Defect formation energy, maximum shift of a host atom and outward shift of the neighbours of point defects in crystals that contain indium

In this exercise we look at 7 point defects in crystals that contain indium. For each one, the defect formation energy, maximum shift of a host atom and outward shift of the neighbours were calculated with PET-OMat-S, using UPET 0.3.1.

```json
[
  {"crystal": "In5Sb2As2P", "crystal structure": "Cm", "defect": "Sb-on-As antisite (site 2 of 2), cell of 30 atoms", "defect formation energy (eV)": 0.31, "max. shift of a host atom (Å)": 0.158, "mean outward shift of neighbours (Å)": 0.1},
  {"crystal": "ScInN2", "crystal structure": "P3m1", "defect": "N vacancy (site 4 of 6), cell of 35 atoms", "defect formation energy (eV)": 3.74, "max. shift of a host atom (Å)": 0.094, "mean outward shift of neighbours (Å)": 0.1},
  {"crystal": "AlIn2N3", "crystal structure": "Cmc2_1", "defect": "N vacancy (next to 2 Al and 2 In), cell of 23 atoms", "defect formation energy (eV)": 2.46, "max. shift of a host atom (Å)": 0.213, "mean outward shift of neighbours (Å)": 0.0},
  {"crystal": "Al3InN4", "crystal structure": "Cm", "defect": "N vacancy (site 1 of 4), cell of 31 atoms", "defect formation energy (eV)": 2.04, "max. shift of a host atom (Å)": 0.226, "mean outward shift of neighbours (Å)": 0.0},
  {"crystal": "In4AsP3", "crystal structure": "R3m", "defect": "As-on-In antisite (site 2 of 4), +1% biaxial strain in the (0001) plane, cell of 32 atoms", "defect formation energy (eV)": 1.61, "max. shift of a host atom (Å)": 0.096, "mean outward shift of neighbours (Å)": 0.0},
  {"crystal": "Ga5InSb4As2", "crystal structure": "P3m1", "defect": "Ga vacancy (site 4 of 5), cell of 35 atoms", "defect formation energy (eV)": 2.05, "max. shift of a host atom (Å)": 0.377, "mean outward shift of neighbours (Å)": -0.3},
  {"crystal": "AlGaIn2As4", "crystal structure": "P-42m", "defect": "In vacancy, cell of 31 atoms", "defect formation energy (eV)": 2.98, "max. shift of a host atom (Å)": 0.348, "mean outward shift of neighbours (Å)": -0.3}
]
```

As a rule, a larger maximum shift of a host atom tends to come with a smaller outward shift of the neighbours in this table, though not in every case. A departure from this is found for the Sb-on-As antisite in In5Sb2As2P and the As-on-In antisite in In4AsP3. Although the maximum shift of a host atom of the Sb-on-As antisite in In5Sb2As2P is larger (0.158 Å versus 0.096 Å), its outward shift of the neighbours is larger (0.1 Å versus 0.0 Å). Reading down the maximum shift of a host atom column, the Ga vacancy in Ga5InSb4As2 has the largest value at 0.377 Å, and the N vacancy in ScInN2 has the smallest at 0.094 Å. These are neutral defects, and the energies count atoms as exchanged with the pure elements.